Calculated lattice parameter a and lattice parameter b of crystals of space group Amm2 that contain nitrogen

The table lists the lattice parameter a and lattice parameter b of 6 crystals of space group Amm2 that contain nitrogen, calculated with optPBE-vdW in VASP.

| crystal | a (Å) | b (Å) |
|---|---|---|
| Sc3AlN4 | 3.426 | 8.28 |
| ZrVW2N2 | 3.011 | 7.15 |
| ZrW2MoN2 | 2.996 | 7.08 |
| ZrTiW2N2 | 3.053 | 7.09 |
| ZrNbW2N2 | 3.047 | 7.06 |
| ScAl3N4 | 3.214 | 7.64 |

For most crystals in the table, a larger lattice parameter b is accompanied by a larger lattice parameter a. One deviation is found for ZrVW2N2 and ZrTiW2N2. The lattice parameter b is 7.15 Å for ZrVW2N2 and 7.09 Å for ZrTiW2N2, while the lattice parameter a is 3.011 Å and 3.053 Å, so the lattice parameter a of ZrVW2N2 is smaller despite its larger lattice parameter b. The largest lattice parameter b in the table is found for Sc3AlN4 (8.28 Å), the smallest for ZrNbW2N2 (7.06 Å).